Computed shear modulus and mean nearest-neighbour distance for a set of crystals of three elements

Listed: shear modulus and mean nearest-neighbour distance of 16 crystals of three elements. All values were calculated with LDA in GPAW.

| crystal | shear modulus (GPa) | mean nearest-neighbour distance (Å) |
|---|---|---|
| GaInS3 (R3c) | 28.3 | 2.4101 |
| Sc3Ag2Ir (P-3m1) | 39.1 | 2.7982 |
| SrHfO3 (cubic perovskite) | 109.4 | 2.2040 |
| MgZnSn (half-Heusler) | 27.7 | 2.7149 |
| BaAgAs (P-6m2) | 33.1 | 2.8666 |
| MgHgS2 (P-4m2) | 16.9 | 2.4457 |
| BaTiO3 (R3m) | 71.9 | 2.0625 |
| MgZn2Se3 (I-4m2) | 24.1 | 2.4350 |
| Al2CoCu (P4/mmm) | 81.8 | 2.4541 |
| Al2InSb3 (P3m1) | 27.5 | 2.6586 |
| Pb2SeS (P4/mmm) | 33.2 | 2.9692 |
| WSeS (P-6m2) | 46.7 | 2.4474 |
| Au4BrN (P-43m) | 0.9 | 2.0558 |
| B2PN (R3m) | 198.3 | 1.6706 |
| NaLiSe (P4/nmm) | 22.4 | 2.6458 |
| Hg4Te3S (P-43m) | 13.4 | 2.6456 |

The shear modulus of B2PN, 198.3 GPa, is the highest shear modulus in the table. At the other end stands Au4BrN with 0.9 GPa. Sorting by the mean nearest-neighbour distance gives no clear ordering of the shear modulus.